Crystals of space group Fmm2, computed shear modulus, formation energy and lattice parameter b

For 10 crystals of space group Fmm2, the shear modulus, formation energy and lattice parameter b were calculated in VASP 6.6.1 with PBE. The results are tabulated here.

| crystal | shear modulus (GPa) | formation energy (eV/atom) | b (Å) |
|---|---|---|---|
| Zn3CdTe2Se2 | 20.94 | -0.5484 | 8.6224 |
| Na3SbSe2S2 | 7.82 | -0.7483 | 10.8672 |
| Si3Sn | 36.55 | 0.1923 | 9.7059 |
| ZnCd3Te2Se2 | 16.09 | -0.5323 | 8.9488 |
| MgZnCd2Se2S2 | 18.94 | -0.8206 | 8.3619 |
| Si3Ge | 44.89 | 0.1090 | 9.5135 |
| Al3GaSb2As2 | 33.45 | -0.2747 | 8.4649 |
| Al2GaInSb2As2 | 29.98 | -0.2352 | 8.6373 |
| Be6BiAsP2 | 51.97 | 0.0273 | 7.5450 |
| Ca2Cd2SbAsI2 | 3.78 | -0.7272 | 10.3678 |

- Where the shear modulus is higher, the formation energy is usually higher too.
- Compare MgZnCd2Se2S2 and Ca2Cd2SbAsI2: shear modulus 18.94 GPa against 3.78 GPa, formation energy -0.8206 eV/atom against -0.7272 eV/atom. Despite the higher shear modulus, MgZnCd2Se2S2 has the lower formation energy.
- The same holds for Be6BiAsP2 against Si3Sn: shear modulus 51.97 GPa against 36.55 GPa, hence higher for Be6BiAsP2, while the formation energy of Be6BiAsP2 (0.0273 eV/atom) is lower than the 0.1923 eV/atom of Si3Sn.